**Crystals that contain cadmium and their calculated elastic constant C12 and density of states near the Fermi level**

The table below lists the elastic constant C12 and density of states near the Fermi level of 18 crystals that contain cadmium, all of which were calculated with PBEsol in the unnamed code.

```
crystal        structure  C12 (GPa)  DOS within 0.2 eV of the Fermi level (states/eV per atom)
CdAu5              F-43m     128.12                                                       0.25
CdNi3N             Pm-3m     149.16                                                       0.65
Cd2AsH            P4/mmm      77.96                                                       0.25
CdCoO2              R-3m     150.56                                                       0.95
SrCd           CsCl type      20.29                                                       0.70
YCd3               Fm-3m      59.94                                                       0.32
In2Cd       antifluorite      38.98                                                       0.38
CdPbSe2           P4/mmm      58.81                                                       0.17
Cd3SeS2            P-3m1      56.38                                                       0.17
ScCdGe            P6_3mc      84.20                                                       0.45
Ca3La3CdPb          R-3m      22.70                                                       1.10
YCdPd              P-62m      77.11                                                       0.73
CdGeN2              R-3m      50.70                                                       0.18
CdPtTeSe          P4/mmm     115.24                                                       0.39
BaCd2Sb2           P-3m1      26.97                                                       0.04
InCd               Fd-3m      51.28                                                       0.40
LaCd           CsCl type      45.75                                                       1.30
Cd2Ge       antifluorite      50.34                                                       0.24
```

Knowing the density of states near the Fermi level of a crystal in this table tells us little about its elastic constant C12. The highest density of states near the Fermi level in the table belongs to LaCd (1.30 states/eV per atom), and the lowest to BaCd2Sb2 (0.04 states/eV per atom).